Listed below are the change in volume per atom and distance to the site's neighbours of 11 point defects in crystals that contain indium. The numbers come from calculations with PET-OMat-S+D3(BJ) as the method and UPET as the code.

<table>
<tr><th>crystal</th><th>crystal structure</th><th>defect</th><th>change in volume (%)</th><th>mean distance to neighbours (Å)</th></tr>
<tr><td>Ga2In3P5</td><td>I-4m2</td><td>20% Te</td><td>9.4</td><td>2.81</td></tr>
<tr><td>Al5InN6</td><td>P3m1</td><td>Si-doped, cell of 48 atoms</td><td>3.6</td><td>2.25</td></tr>
<tr><td>Al2InN3</td><td>Cmc2_1</td><td>16.7% C</td><td>2.9</td><td>1.97</td></tr>
<tr><td>In2SbAs</td><td>P-4m2</td><td>25% Sn</td><td>2.4</td><td>2.71</td></tr>
<tr><td>Y2ScIn3N6</td><td>C2</td><td>16.7% C</td><td>1.7</td><td>2.38</td></tr>
<tr><td>Ga2In2Te3S</td><td>P3m1</td><td>Pb-doped, cell of 32 atoms</td><td>0.6</td><td>2.95</td></tr>
<tr><td>In2AsP</td><td>P3m1</td><td>8.33% Si</td><td>-0.2</td><td>2.55</td></tr>
<tr><td>InAlN2</td><td>P3m1</td><td>Hg-doped, cell of 36 atoms</td><td>2.9</td><td>2.33</td></tr>
<tr><td>AlInO3</td><td>R3c</td><td>Ge-doped, cell of 40 atoms</td><td>-1.1</td><td>1.99</td></tr>
<tr><td>Ga3InTeSe3</td><td>P3m1</td><td>Sb-doped, cell of 32 atoms</td><td>0.5</td><td>2.63</td></tr>
<tr><td>GaIn2N3</td><td>P3m1</td><td>25% Mg</td><td>-2.7</td><td>2.10</td></tr>
</table>

No crystal here exceeds Ga2In3P5 with 20% Te in change in volume per atom, which reaches 9.4 %, and none falls below GaIn2N3 with 25% Mg, which comes to -2.7 %. In these data the change in volume per atom does not follow the distance to the site's neighbours in any evident way.